The formation energy, maximum zone-centre phonon frequency without LO shift and minimum direct gap of 7 crystals of space group P4/mmm that contain oxygen were calculated with r2SCAN+D3(BJ)-ATM, using the unnamed plane-wave code, and are collected in the table. Unlike the other quantities, the mean atomic mass is obtained from the formula rather than from the calculations.

| crystal | formation energy (eV/atom) | mean atomic mass (u) | max. phonon at Γ, no LO shift (cm⁻¹) | minimum direct gap (eV) |
|---|---|---|---|---|
| LaYAl2O6 | -3.615 | 38 | 811 | 4.08 |
| LaLuAl2O6 | -3.550 | 46 | 847 | 4.23 |
| LaAl2BiO6 | -2.952 | 50 | 715 | 3.81 |
| Ba2AlSbO6 | -2.701 | 52 | 686 | 1.55 |
| LaScAl2O6 | -3.418 | 33 | 909 | 2.93 |
| Ba2NbAlO6 | -3.212 | 49 | 691 | 1.13 |
| KLaHf2O6 | -3.580 | 63 | 790 | 4.20 |

A larger minimum direct gap generally goes with a lower formation energy in this set. LaLuAl2O6 and LaYAl2O6 depart from this tendency. LaLuAl2O6 has the larger minimum direct gap (4.23 eV against 4.08 eV), yet its formation energy (-3.550 eV/atom) is higher than that of LaYAl2O6 (-3.615 eV/atom). LaLuAl2O6 has the largest minimum direct gap in the table (4.23 eV), and Ba2NbAlO6 the smallest minimum direct gap (1.13 eV).

It should be kept in mind that such calculations do not show whether every crystal listed can be made. Some have so far been described only on paper.